**Lattice parameter a and longitudinal speed of sound of crystals of space group Pm-3m that contain oxygen**

Below are the lattice parameter a and longitudinal speed of sound for 13 crystals of space group Pm-3m that contain oxygen. All values come from r2SCAN calculations that I ran in VASP.

```
crystal   a (Å)  longitudinal speed of sound (km/s)
Sr3MgO4  5.0133                               6.415
MgCd3O4  4.6387                               5.758
Sc3AlO   4.3806                               7.559
VO       3.8987                               9.450
Ca3GeO   4.7162                               6.464
NbO      4.2173                               8.081
Ca3SiO   4.7071                               7.335
Mg3ZnO4  4.2189                               8.682
Ba3PbO   5.5271                               3.431
Ca3SnO   4.8287                               5.856
Na3AgO   4.5865                               4.655
Sr3SnO   5.1528                               4.597
Ba3SnO   5.4650                               3.744
```

In general, a larger lattice parameter a goes with a lower longitudinal speed of sound in this set, with some exceptions. An example against the trend: Sr3MgO4 has a larger lattice parameter a than Na3AgO, 5.0133 Å compared with 4.5865 Å, and still a higher longitudinal speed of sound, 6.415 km/s compared with 4.655 km/s.